**Lattice parameter a and formation energy for crystals of space group P4mm**

For each of 18 crystals of space group P4mm, the table gives lattice parameter a and formation energy. These are rVV10 results obtained with the unnamed plane-wave code.

```json
[
  {"crystal": "Ba2GeSnF8", "a (Å)": 4.37, "formation energy (eV/atom)": -3.22},
  {"crystal": "HfNb2Ge3O9", "a (Å)": 4.07, "formation energy (eV/atom)": -2.17},
  {"crystal": "TiSnPb2O6", "a (Å)": 3.91, "formation energy (eV/atom)": -2.02},
  {"crystal": "MgSn3O4", "a (Å)": 3.91, "formation energy (eV/atom)": -1.67},
  {"crystal": "SnPbO2", "a (Å)": 3.97, "formation energy (eV/atom)": -1.35},
  {"crystal": "ZnSn3O4", "a (Å)": 3.91, "formation energy (eV/atom)": -1.35},
  {"crystal": "Ge3Sn5O8", "a (Å)": 3.80, "formation energy (eV/atom)": -1.35},
  {"crystal": "GeSnO2", "a (Å)": 3.77, "formation energy (eV/atom)": -1.32},
  {"crystal": "CdSn3O4", "a (Å)": 3.97, "formation energy (eV/atom)": -1.26},
  {"crystal": "Cd3CuSn2O6", "a (Å)": 4.09, "formation energy (eV/atom)": -0.94},
  {"crystal": "Cd4TeSeS2", "a (Å)": 3.92, "formation energy (eV/atom)": -0.47},
  {"crystal": "MgGeSe2", "a (Å)": 5.09, "formation energy (eV/atom)": -0.43},
  {"crystal": "Cd3SnTeSe3", "a (Å)": 4.22, "formation energy (eV/atom)": -0.42},
  {"crystal": "GeSnS2", "a (Å)": 4.83, "formation energy (eV/atom)": -0.35},
  {"crystal": "GeSnSe2", "a (Å)": 5.10, "formation energy (eV/atom)": -0.18},
  {"crystal": "NiGeSe2", "a (Å)": 4.63, "formation energy (eV/atom)": 0.00},
  {"crystal": "CuGeSe2", "a (Å)": 4.82, "formation energy (eV/atom)": 0.00},
  {"crystal": "GeSnTe2", "a (Å)": 5.42, "formation energy (eV/atom)": 0.02}
]
```

In most cases, the larger the lattice parameter a, the higher the formation energy. Against the tendency: lattice parameter a 4.37 Å for Ba2GeSnF8 and 3.77 Å for GeSnO2, formation energy −3.22 eV/atom and −1.32 eV/atom. The formation energy of Ba2GeSnF8 is thus lower despite its larger lattice parameter a. TiSnPb2O6 and Cd4TeSeS2 have nearly the same lattice parameter a (3.91 Å and 3.92 Å) but clearly different formation energies (−2.02 eV/atom and −0.47 eV/atom). Synthesizability is not addressed here. Some of the crystals are known only on paper.